# Computed density and band gap for crystals that contain oxygen

What follows are the calculated density and band gap of 13 crystals that contain oxygen. The method was PBEsol, and the program was Quantum ESPRESSO 7.5. No calculation was needed for the mean atomic mass. The chemical formula fixes it.

| crystal | density (g/cm³) | band gap (eV) | mean atomic mass (u) |
|---|---|---|---|
| HfNb3O8 (Pmmm) | 6.81 | 0.00 | 48.8 |
| SrTi2PbO6 (Fm-3m) | 6.77 | 1.95 | 48.7 |
| KLiTa2O6 (Cmmm) | 6.80 | 2.21 | 50.4 |
| BaSrZr2O6 (Fm-3m) | 5.81 | 3.22 | 50.3 |
| V2CoO6 (C2/m) | 3.83 | 0.00 | 28.5 |
| ZnCdSnO3 (P3m1) | 6.34 | 0.00 | 57.4 |
| B6O (R-3m) | 2.63 | 1.84 | 11.6 |
| Zn6SeSO4 (P-3m1) | 6.54 | 0.00 | 47.3 |
| NaLiI2O6 (Pc) | 3.75 | 2.25 | 38.0 |
| AgW2O6 (Fm-3m) | 8.40 | 0.00 | 63.5 |
| Hf3SiO8 (R-3) | 9.41 | 3.16 | 57.6 |
| ZrSnO4 (P2_1/c) | 6.66 | 2.90 | 45.7 |
| Sr2TiMnO6 (Fm-3m) | 5.53 | 0.81 | 37.4 |

In this table, the mean atomic mass and the band gap show no clear relation.